**Summary of change in volume per atom and distance to the site's neighbours across point defects in crystals that contain gallium**

The table lists change in volume per atom and distance to the site's neighbours for 14 point defects in crystals that contain gallium, calculated with r2SCAN in GPAW.

```
crystal,crystal structure,defect,change in volume (%),mean distance to neighbours (Å)
GaAs,wurtzite,"C-doped, cell of 36 atoms",-3.2,2.0520
GaMo2C,P6_3/mmc,25% W,0.1,2.1117
Al5GaAs6,P3m1,20% Si,-0.4,2.4134
Al3Ga2As5,R3m,"Zn-doped, cell of 30 atoms",-0.2,2.4436
SrGaCu2,R-3m,25% Cd,2.5,2.5965
Li2GaRh,F-43m,"Pd-doped, cell of 32 atoms",0.7,2.6164
GaIn2SbAs2,P3m1,25% Sn,2.3,2.6680
GaSb,wurtzite,25% Te,3.2,2.7039
AlGa4As5,I-4,"Pb-doped, cell of 40 atoms",2.4,2.7289
Ga2TeSe2,I4_1md,"Sn-doped, cell of 40 atoms",1.3,2.7864
Al4GaSb2As3,Imm2,"Pb-doped, cell of 30 atoms",2.7,2.8242
GaInSb2,Cm,16.7% Te,3.2,2.8456
TaNbGa6,P4/mmm,"Cd-doped, cell of 32 atoms",1.2,2.8539
KGa3,F222,"Pb-doped, cell of 24 atoms",4.0,2.9223
```

- The change in volume per atom spans -3.2 % (C-doped GaAs) to 4.0 % (Pb-doped KGa3).
- In most cases a larger distance to the site's neighbours comes with a larger change in volume per atom.
- Not every pair follows this. For Cd-doped TaNbGa6 the distance to the site's neighbours is 2.8539 Å, for GaSb with 25% Te it is 2.7039 Å, yet the change in volume per atom of Cd-doped TaNbGa6, at 1.2 %, is smaller than the 3.2 % of GaSb with 25% Te.
- SrGaCu2 with 25% Cd and Sn-doped Ga2TeSe2 give one more exception. Although the distance to the site's neighbours of Sn-doped Ga2TeSe2 is larger (2.7864 Å compared with 2.5965 Å), the change in volume per atom of Sn-doped Ga2TeSe2 is smaller: 1.3 % compared with 2.5 % for SrGaCu2 with 25% Cd.